The table below lists the change in volume per atom and maximum atomic spin moment of 12 point defects in crystals that contain zinc, all calculated with PBEsol in the unnamed plane-wave code.

```
crystal     crystal structure                                                            defect  change in volume (%)  max. spin moment of an atom (μB)
Cu2ZnSnSe4                I-4                                                          12.5% Cr                  -1.1                              2.39
MnZnS2                 P4/mmm                                        Fe-doped, cell of 32 atoms                  -0.8                              3.89
MgZn4O5                  C2/m                                        Ni-doped, cell of 30 atoms                  -0.6                              1.51
ZnO                  P4_2/mnm  N-doped, +3% biaxial strain in the (001) plane, cell of 32 atoms                  -0.5                              0.27
Mg2ZnSe2S              Cmc2_1                                        Cu-doped, cell of 48 atoms                  -0.3                              0.32
Mg2ZnO3                 P-3m1                                        Cu-doped, cell of 36 atoms                  -0.1                              0.59
ZnAl2O4                spinel                                        Cu-doped, cell of 56 atoms                   0.0                              0.62
ZnS                  wurtzite                                                          12.5% Cr                   0.5                              3.27
Mg2Zn3S5                  R3m                                        As-doped, cell of 30 atoms                   1.2                              0.26
ZnCu2GeS4              Pmn2_1                                        Cl-doped, cell of 32 atoms                   1.6                              0.17
KZn2BBr2O3                R32                                        Sb-doped, cell of 63 atoms                   1.8                              0.20
Zn2GaNO2               Cmc2_1                                        Cd-doped, cell of 36 atoms                   1.9                              0.25
```

On the whole, the change in volume per atom decreases as the maximum atomic spin moment increases. Not every pair follows this. Although ZnS with 12.5% Cr has a larger maximum atomic spin moment than N-doped ZnO (3.27 μB against 0.27 μB), its change in volume per atom is larger (0.5 % against -0.5 %). Another exception is found when we compare Cu-doped ZnAl2O4 with Cu-doped Mg2ZnSe2S. The maximum atomic spin moment of Cu-doped ZnAl2O4 is larger, 0.62 μB against 0.32 μB, but its change in volume per atom is larger: 0.0 % for Cu-doped ZnAl2O4 and -0.3 % for Cu-doped Mg2ZnSe2S. Of the crystals in the table, Fe-doped MnZnS2 has the largest maximum atomic spin moment, 3.89 μB, and Cl-doped ZnCu2GeS4 the smallest, 0.17 μB. If we separate the 6 crystals that contain oxygen from the rest, the mean maximum atomic spin moment is 0.57 μB for the first group and 1.72 μB for the second.